### Mean nearest-neighbour distance and density of crystals of space group P4/mmm

In the following table, 13 crystals of space group P4/mmm are compared by their mean nearest-neighbour distance and density. These values come from calculations with r2SCAN in VASP 6.6.1. The column with the mean atomic mass follows from the formula alone and is not a calculated result.

| crystal | mean nearest-neighbour distance (Å) | mean atomic mass (u) | density (g/cm³) |
|---|---|---|---|
| LiAlSn2O6 | 2.12 | 37 | 4.923 |
| Cs2AuPI6 | 3.06 | 126 | 5.346 |
| Cs2GaAuI6 | 3.09 | 129 | 5.433 |
| RbWP2F | 2.51 | 70 | 5.777 |
| La2SeS | 3.00 | 97 | 5.986 |
| GeSnTeSe | 2.99 | 99 | 6.093 |
| CaIn2Sn | 3.29 | 97 | 6.165 |
| Cd2Sn2TeSe3 | 2.96 | 103 | 6.513 |
| Sr3ZrHf2O9 | 2.23 | 57 | 6.765 |
| K2TaBiO6 | 2.18 | 56 | 6.868 |
| TiIn | 2.98 | 81 | 7.120 |
| Zr3NbN4 | 2.25 | 53 | 7.471 |
| CdHgO2 | 2.40 | 86 | 10.330 |

When the crystals are compared, those with a higher mean atomic mass usually also show a larger mean nearest-neighbour distance, though there may be exceptions. Cd2Sn2TeSe3 departs from this tendency: its mean atomic mass is higher than that of La2SeS (103 u against 97 u), yet its mean nearest-neighbour distance is smaller (2.96 Å against 3.00 Å). Cs2AuPI6 and CaIn2Sn also go against the tendency. Although Cs2AuPI6 has a higher mean atomic mass than CaIn2Sn, at 126 u versus 97 u, the mean nearest-neighbour distance of Cs2AuPI6 is smaller, with 3.06 Å against 3.29 Å for CaIn2Sn. Of the crystals in the table, CaIn2Sn has the largest mean nearest-neighbour distance, at 3.29 Å, and LiAlSn2O6 has the smallest mean nearest-neighbour distance, at 2.12 Å.